Table of band gap, density and mean nearest-neighbour distance for crystals that contain selenium

AM05 calculations in SIESTA supplied the band gap, density and mean nearest-neighbour distance of the 10 crystals that contain selenium in the following table. Unlike the other quantities, the mean atomic mass requires no calculation beyond the formula.

```json
[
  {"crystal": "ZnCdHg3Te4Se", "structure": "Cm", "mean atomic mass (u)": 137, "band gap (eV)": 0.000, "density (g/cm³)": 6.956, "mean nearest-neighbour distance (Å)": 2.7074},
  {"crystal": "Pb2SeS", "structure": "R-3m", "mean atomic mass (u)": 131, "band gap (eV)": 0.405, "density (g/cm³)": 7.865, "mean nearest-neighbour distance (Å)": 3.0075},
  {"crystal": "SnSe", "structure": "rock salt", "mean atomic mass (u)": 99, "band gap (eV)": 0.000, "density (g/cm³)": 6.037, "mean nearest-neighbour distance (Å)": 3.0069},
  {"crystal": "Cd5Te2SeS2", "structure": "I-4m2", "mean atomic mass (u)": 96, "band gap (eV)": 0.568, "density (g/cm³)": 5.405, "mean nearest-neighbour distance (Å)": 2.6494},
  {"crystal": "Cd2SeS", "structure": "P3m1", "mean atomic mass (u)": 84, "band gap (eV)": 0.869, "density (g/cm³)": 5.137, "mean nearest-neighbour distance (Å)": 2.5730},
  {"crystal": "Y2Se3", "structure": "R-3c", "mean atomic mass (u)": 83, "band gap (eV)": 1.958, "density (g/cm³)": 4.865, "mean nearest-neighbour distance (Å)": 2.8137},
  {"crystal": "Ga2Se3", "structure": "R-3c", "mean atomic mass (u)": 75, "band gap (eV)": 0.000, "density (g/cm³)": 5.692, "mean nearest-neighbour distance (Å)": 2.5614},
  {"crystal": "Sc2Se3", "structure": "R-3c", "mean atomic mass (u)": 65, "band gap (eV)": 1.090, "density (g/cm³)": 4.533, "mean nearest-neighbour distance (Å)": 2.6678},
  {"crystal": "Zn4SeO3", "structure": "P-43m", "mean atomic mass (u)": 49, "band gap (eV)": 0.000, "density (g/cm³)": 5.773, "mean nearest-neighbour distance (Å)": 2.0562},
  {"crystal": "Na4SeS", "structure": "P4/mmm", "mean atomic mass (u)": 34, "band gap (eV)": 2.303, "density (g/cm³)": 2.241, "mean nearest-neighbour distance (Å)": 2.8838}
]
```

The density ranges from 2.241 g/cm³ for Na4SeS to 7.865 g/cm³ for Pb2SeS. Sorting the table by density shows the band gap decreasing for the most part. An exception is Pb2SeS: its density is higher than that of Ga2Se3 (7.865 g/cm³ against 5.692 g/cm³), yet its band gap is larger (0.405 eV against 0.000 eV).